**Poisson's ratio and elastic constant C13 of crystals of space group P3m1**

Let's start with the table. It has 12 crystals of space group P3m1, and the Poisson's ratio and elastic constant C13 for each come from calculations with PET-MAD-S 1.6+D3(BJ) in UPET 0.3.1.

```
crystal,Poisson's ratio,C13 (GPa)
Ga4Te2SeS,0.234,10
AlGa2As3,0.251,32
TiSnS4,0.258,10
Sn3SeS5,0.262,13
SnSeS,0.271,14
AlGa2Sb3,0.276,27
CuBiPCl,0.298,14
AlCuTe2,0.324,29
BeCdSeS,0.326,44
Mg3Se2S,0.343,33
CdHgSeS,0.376,40
Cd2TeSe,0.412,32
```

Among these crystals, Cd2TeSe has the highest Poisson's ratio, 0.412, while Ga4Te2SeS has the lowest, 0.234. If you sort by elastic constant C13, you'll see that the Poisson's ratio mostly goes up along with it, so a higher elastic constant C13 tends to come with a higher Poisson's ratio. If you compare AlGa2As3 with CuBiPCl, it goes against the trend. AlGa2As3 has the higher elastic constant C13 (32 GPa against 14 GPa), and still its Poisson's ratio (0.251) is lower than that of CuBiPCl (0.298). Likewise for BeCdSeS and Cd2TeSe: BeCdSeS comes with the higher elastic constant C13 (44 GPa versus 32 GPa), and still the Poisson's ratio of BeCdSeS is lower than that of Cd2TeSe, 0.326 as opposed to 0.412. The 3 crystals that contain cadmium have a mean Poisson's ratio of 0.371, and the rest have one of 0.280.